Below, 14 magnesium-doped crystals with their distance to the site's neighbours, density of states near the Fermi level, change in volume per atom and substitution energy, each value calculated at the PBE level in the unnamed code.

| crystal | crystal structure | defect | mean distance to neighbours (Å) | DOS within 0.4 eV of the Fermi level (states/eV per atom) | change in volume (%) | substitution energy (eV) |
|---|---|---|---|---|---|---|
| ZnAgPt2 | P4/mmm | Mg-doped, cell of 32 atoms | 2.8718 | 0.3 | -0.24 | -1.9 |
| NaSc2AgTe2Se2 | P4/mmm | Mg-doped, cell of 32 atoms | 2.8400 | 0.3 | 0.15 | -1.7 |
| InAg3O2 | R-3m | Mg-doped, cell of 24 atoms | 1.8907 | 0.2 | -2.35 | -1.7 |
| Al2In6AsN7 | Cm | Mg-doped, cell of 32 atoms | 2.1218 | 0.0 | -1.36 | -1.5 |
| Cu5Au2Pd | P4/mmm | Mg-doped, cell of 32 atoms | 2.7083 | 0.3 | -0.18 | -0.7 |
| AlAg6Bi | Pmm2 | Mg-doped, cell of 32 atoms | 2.9942 | 0.3 | 0.35 | -0.5 |
| La3ScGe3 | P-6m2 | Mg-doped, cell of 28 atoms | 2.6754 | 0.6 | -0.55 | -0.1 |
| Ga4In2Sb5P | Pm | Mg-doped, cell of 24 atoms | 2.7549 | 0.2 | -0.93 | 0.0 |
| ScNb3Re2 | Imm2 | Mg-doped, cell of 36 atoms | 3.1732 | 0.6 | -0.29 | 1.2 |
| Ti3Co2NiSi3 | Amm2 | Mg-doped, cell of 36 atoms | 2.8542 | 0.7 | 0.49 | 1.6 |
| Ti3TaSi4 | Pmmm | Mg-doped, cell of 32 atoms | 2.8420 | 0.6 | 0.45 | 1.7 |
| Ti4Mo4C5 | Cm | Mg-doped, cell of 26 atoms | 2.2862 | 0.5 | 0.84 | 1.8 |
| ZrTi3Si4 | Pm | Mg-doped, cell of 32 atoms | 2.7036 | 0.4 | 1.07 | 2.3 |
| TiTa2NbC4 | R3m | Mg-doped, cell of 32 atoms | 2.2596 | 0.3 | 0.65 | 3.0 |

Sorting by change in volume per atom roughly sorts by substitution energy as well, with a larger change in volume per atom usually meaning a higher substitution energy. Mg-doped NaSc2AgTe2Se2 goes against this: its change in volume per atom is larger than that of Mg-doped Ga4In2Sb5P (0.15 % against -0.93 %), yet its substitution energy is lower (-1.7 eV against 0.0 eV). A further exception is Mg-doped ZnAgPt2 against Mg-doped Al2In6AsN7. Mg-doped ZnAgPt2 has -0.24 % for change in volume per atom and Mg-doped Al2In6AsN7 has -1.36 %, so Mg-doped ZnAgPt2 has the larger change in volume per atom, while the substitution energy of Mg-doped ZnAgPt2 (-1.9 eV) is lower than that of Mg-doped Al2In6AsN7 (-1.5 eV). Splitting the table, the 3 crystals that contain indium average -1.55 % in change in volume per atom, against 0.25 % for all others. Only neutral defects are considered, and their energies take the pure elements as the source and sink of atoms.